Below are 10 crystals of the CdI2 type with their lattice parameter c and minimum optical phonon frequency. Each value was computed in GPAW 26.7.0 at the LDA level.

```
crystal  c (Å)  min. optical phonon at Γ (cm⁻¹)
TiSe2     5.78                           143.45
NiO2      4.17                           513.97
Na2H      5.98                            87.70
NaGe2     4.90                           119.17
ZrS2      5.63                           162.52
PtS2      4.50                           294.89
SrGe2     5.00                           124.55
MnFe2     5.88                           159.21
Cu2Au     6.20                            76.85
ZrSe2     5.93                           119.06
```

The lattice parameter c is largest for Cu2Au and smallest for NiO2. The two values are 6.20 Å and 4.17 Å. A higher minimum optical phonon frequency usually goes with a smaller lattice parameter c in this table. The trend fails for MnFe2 against NaGe2. Minimum optical phonon frequency: 159.21 cm⁻¹ and 119.17 cm⁻¹. Lattice parameter c: 5.88 Å and 4.90 Å. The lattice parameter c of MnFe2 is larger despite the higher minimum optical phonon frequency. NaGe2 and ZrSe2 have nearly the same minimum optical phonon frequency, 119.17 cm⁻¹ and 119.06 cm⁻¹. Their lattice parameter c differs clearly: 4.90 Å against 5.93 Å.